## A look at density, mean nearest-neighbour distance and formation energy in crystals of space group P4/mmm that contain gold

For 7 crystals of space group P4/mmm that contain gold, we calculated the density, mean nearest-neighbour distance and formation energy. The calculations used PBE and were carried out in GPAW. The calculations did not produce the mean atomic mass. It follows from the formula of each crystal.

| crystal | density (g/cm³) | mean nearest-neighbour distance (Å) | formation energy (eV/atom) | mean atomic mass (u) |
|---|---|---|---|---|
| InAu6Sn | 15.1 | 3.00 | -0.07 | 176.92 |
| InAu | 12.2 | 2.98 | -0.13 | 155.89 |
| Cu6AuSn | 10.2 | 2.70 | 0.00 | 87.12 |
| CsNaAu2 | 7.4 | 3.21 | -0.26 | 137.46 |
| CsRbAu2 | 6.4 | 3.68 | -0.31 | 153.08 |
| CsKAu2 | 6.4 | 3.53 | -0.31 | 141.49 |
| Cs2InAuI6 | 5.1 | 3.20 | -0.95 | 133.90 |

The formation energy spans a range from -0.95 eV/atom for Cs2InAuI6 to 0.00 eV/atom for Cu6AuSn. As a rule, the formation energy is higher where the density is higher. InAu6Sn and Cu6AuSn break the pattern. The density of InAu6Sn, 15.1 g/cm³, is higher than the 10.2 g/cm³ of Cu6AuSn. Even so, its formation energy is lower: -0.07 eV/atom against 0.00 eV/atom. The mean formation energy comes to -0.46 eV/atom for the 4 crystals that contain caesium. It comes to -0.07 eV/atom for all the others. A known trait of PBE is slightly too large volumes. The densities it gives are correspondingly a bit too low.